For 10 crystals of space group R3 that contain iodine, we calculated the density, formation energy, minimum direct gap and lattice parameter a with PBE+D3(BJ) in VASP, and the results are gathered in the table below.

```
crystal   density (g/cm³)  formation energy (eV/atom)  minimum direct gap (eV)   a (Å)
SnPbI6              5.521                       -0.75                      0.7  7.5650
YBiI6               5.266                       -1.27                      2.9  7.4951
BiSbI6              5.495                       -0.73                      2.1  7.4578
YSbI6               4.928                       -1.21                      2.6  7.4387
TiPbI6              5.507                       -0.99                      0.9  7.4232
InSbI6              5.252                       -0.74                      1.7  7.3110
ScSbI6              4.961                       -1.13                      2.1  7.2977
SbAsI6              5.197                       -0.59                      1.9  7.2515
ZrZnI6              5.255                       -1.06                      1.4  7.0747
Sc2I3Br3            4.374                       -1.77                      2.3  6.9198
```

- Crystals with a larger lattice parameter a mostly have a higher density as well, although this is a tendency rather than a strict rule.
- Compare YSbI6 with ZrZnI6. Although the lattice parameter a of YSbI6 (7.4387 Å) is larger than that of ZrZnI6 (7.0747 Å), the density of YSbI6 (4.928 g/cm³) is lower than that of ZrZnI6 (5.255 g/cm³).
- The largest lattice parameter a in the table belongs to SnPbI6 (7.5650 Å). The smallest lattice parameter a belongs to Sc2I3Br3 (6.9198 Å).